Using PET-MAD-S 1.6 as implemented in UPET 0.3.1, the minimum optical phonon frequency, elastic constant C12 and mean nearest-neighbour distance of 15 crystals of space group R3m were calculated. The results are shown below.

```
crystal	min. optical phonon at Γ (cm⁻¹)	C12 (GPa)	mean nearest-neighbour distance (Å)
Zr4Te3SeS4	58	24	2.6641
Ga4InBi3P2	29	31	2.5356
Cd3HgTe3Se	19	32	2.7764
AlInB2P4	55	43	2.1185
GaIn6Te6Se	23	27	3.0428
Ga5Sb4As	36	31	2.5929
GaBAsN	132	64	1.7944
GeSn2Pb	30	30	2.7360
Mo4Ge3Sn	74	145	2.5546
Pt4Te3SeS4	71	35	2.4830
Al4InAs3P2	44	43	2.4392
AlGa2In2As5	37	39	2.5009
YScAl2N4	140	133	2.1679
In5AsN4	37	86	2.1993
NbVSiC	189	114	2.2188
```

Mo4Ge3Sn shows the highest elastic constant C12 in the table (145 GPa), while the lowest belongs to Zr4Te3SeS4 (24 GPa). As a rule, though with some exceptions, the crystals with the higher elastic constants C12 have the smaller mean nearest-neighbour distances.

For Mo4Ge3Sn (elastic constant C12 145 GPa, mean nearest-neighbour distance 2.5546 Å) and AlInB2P4 (elastic constant C12 43 GPa, mean nearest-neighbour distance 2.1185 Å), the tendency fails: the higher elastic constant C12 belongs to Mo4Ge3Sn, yet its mean nearest-neighbour distance is larger. The 3 crystals that contain nitrogen have a mean elastic constant C12 of 94 GPa, and the others one of 50 GPa.